The table below collects the formation energy, effective electron mass and effective hole mass for 6 crystals that contain magnesium, computed with PBE in SIESTA 5.4.2. The mean atomic mass column isn't a calculated result, since it simply follows from the formula.

```
crystal      structure  formation energy (eV/atom)  mean atomic mass (u)  electron mass (mₑ)  hole mass (mₑ)
Mg2Cd2HgTe5       P3m1                      -0.529                   111                 0.1            0.23
Mg3HgTe4           R3m                      -0.707                    98                 0.1            0.24
Mg4Bi2O9         P-3c1                      -1.776                    44                 0.2            2.76
Mg6TeSeS4         P3m1                      -1.327                    40                 0.2            0.48
Mg3ZnSn2O8          Pm                      -2.027                    36                 0.3            2.94
SrMgF4            R-3m                      -3.698                    31                 0.5            3.44
```

If we look down the formation energy column, Mg2Cd2HgTe5 has the highest formation energy, -0.529 eV/atom, while SrMgF4 has the lowest formation energy, -3.698 eV/atom. Here the ranking by formation energy is the ranking by effective hole mass turned upside down, crystal for crystal. If we take just the 3 crystals that contain tellurium, their formation energy averages -0.854 eV/atom, against -2.500 eV/atom for the other crystals.